Formation energy and band gap of crystals that contain rubidium

Here you will find calculated values of the formation energy and band gap for 21 crystals that contain rubidium. The calculations were done with PBE in Quantum ESPRESSO. The column with the mean atomic mass is derived from the formula of each crystal rather than calculated.

| crystal | structure | formation energy (eV/atom) | mean atomic mass (u) | band gap (eV) |
|---|---|---|---|---|
| RbTaCuN2 | P-4m2 | -0.2332 | 71.60 | 0.0 |
| Rb2LiOs2O6 | R-3 | -1.2159 | 59.48 | 0.0 |
| RbAlCuN2 | P-4m2 | -0.0949 | 40.80 | 0.0 |
| CsRbW4O12 | F-43m | -2.1380 | 63.65 | 0.0 |
| RbHf2AlS6 | P4/mmm | -1.2035 | 66.18 | 0.3 |
| Rb4MoSe4 | P-43m | -0.8212 | 83.75 | 0.3 |
| Cs2RbSn3I9 | P-3m1 | -1.0655 | 123.30 | 0.5 |
| Rb6IClO2 | P4/mmm | -1.2748 | 70.72 | 0.5 |
| Cs3RbPd2Bi2As2 | Amm2 | -0.4442 | 126.48 | 0.5 |
| Rb2SnPbI6 | P4/mmm | -1.0439 | 125.82 | 0.8 |
| RbHg2BO3F2 | R32 | -1.5135 | 64.83 | 0.9 |
| Rb3Au3Sb2 | R-3m | -0.4638 | 136.35 | 1.2 |
| Rb3AgO2 | R-3c | -0.8804 | 66.05 | 1.8 |
| RbHf2AlSO5 | Pmmm | -2.4697 | 58.15 | 2.0 |
| RbAgGeF6 | P3m1 | -2.3089 | 42.22 | 3.0 |
| Rb3AgAu2C6N6 | P-1 | -0.1077 | 50.80 | 3.2 |
| Rb3Ag2AuC6N6 | P-1 | -0.0807 | 45.85 | 3.2 |
| RbAgC2N2 | R-3 | -0.0531 | 40.90 | 3.4 |
| RbLaO2 | R-3m | -2.6004 | 64.09 | 3.5 |
| Rb2ClF | Pma2 | -2.2465 | 56.35 | 4.7 |
| CsRbGeF6 | P3m1 | -2.7841 | 45.00 | 5.8 |

RbAgC2N2 has the highest formation energy in this set, -0.0531 eV/atom, while CsRbGeF6 has the lowest, -2.7841 eV/atom. There is no clear connection between the formation energy and the band gap among these crystals. Averaged over the 5 crystals that contain nitrogen, the formation energy is -0.1139 eV/atom. For the remaining crystals the mean is -1.5296 eV/atom. With PBE, calculated band gaps tend to be smaller than the measured values.